For this exercise we computed the minimum direct gaps of 13 crystals of two elements with LDA, using Quantum ESPRESSO 7.5, and collected the results in the following table. The crystal structures used here had been relaxed beforehand with r2SCAN. Only the mean atomic mass stands apart here, as it is obtained from the formula and not from the calculations.

```
crystal            minimum direct gap (eV)  mean atomic mass (u)
PbTe (rock salt)                     0.693                167.40
Cs2O (Pnma)                          1.489                 93.94
Ba2S3 (I4_1md)                       1.429                 74.17
SnO2 (P6_222)                        1.906                 50.24
SnO2 (Pbca)                          1.190                 50.24
Ga2S3 (Cc)                           1.613                 47.13
GaN (wurtzite)                       1.952                 41.87
ZrO2 (P2_1/c)                        3.591                 41.07
Si7Sn (P-4m2)                        0.278                 39.41
CaO2 (I4/mmm)                        2.897                 24.03
SiC (zinc blende)                    4.515                 20.05
SiO2 (P3_221)                        6.039                 20.03
SiO2 (rutile)                        5.550                 20.03
```

The minimum direct gap ranges from 0.278 eV for Si7Sn up to 6.039 eV for SiO2 (P3_221). There is a general tendency in the table for the minimum direct gap to decrease as the mean atomic mass increases.

You can see an exception in SnO2 (P6_222) and Si7Sn: SnO2 (P6_222) has the higher mean atomic mass of the two, 50.24 u compared with 39.41 u, and still its minimum direct gap (1.906 eV) is larger than that of Si7Sn (0.278 eV). The 4 crystals that contain silicon have a mean minimum direct gap of 4.095 eV, while the others average 1.862 eV.